## Results for crystals of three elements: net spin moments per atom

Here we turn to 13 crystals of three elements. Their net spin moments per atom, as listed in the table, come from calculations with LAK performed in VASP 6.6.1. The crystal structures had been relaxed beforehand with PBEsol. As for the mean atomic mass, it follows from the formula alone and is not a product of the calculations.

| crystal | mean atomic mass (u) | net moment per atom (μB) |
|---|---|---|
| BaFe2Se4 (P6_322) | 81 | 0.0 |
| FePO3 (R3m) | 27 | 0.0 |
| GaMo4Se8 (F-43m) | 83 | 0.1 |
| CeGa3Pt (I-4m2) | 109 | 0.2 |
| Co4Si3Ge (Amm2) | 49 | 0.3 |
| MnZn4Se5 (R3m) | 71 | 0.5 |
| TiFeO3 (R3c) | 30 | 0.8 |
| EuVSe4 (I4_1/amd) | 86 | 1.0 |
| InFe2P (P2_1) | 64 | 1.0 |
| Co2NiRu (P4/mmm) | 69 | 1.6 |
| Fe3Co4Ni5 (P4/mmm) | 58 | 1.6 |
| Mn5SeS4 (R3m) | 48 | 2.5 |
| Eu2TeS (P4/mmm) | 116 | 3.5 |

Across these crystals, net spin moment per atom and mean atomic mass appear to vary independently of one another.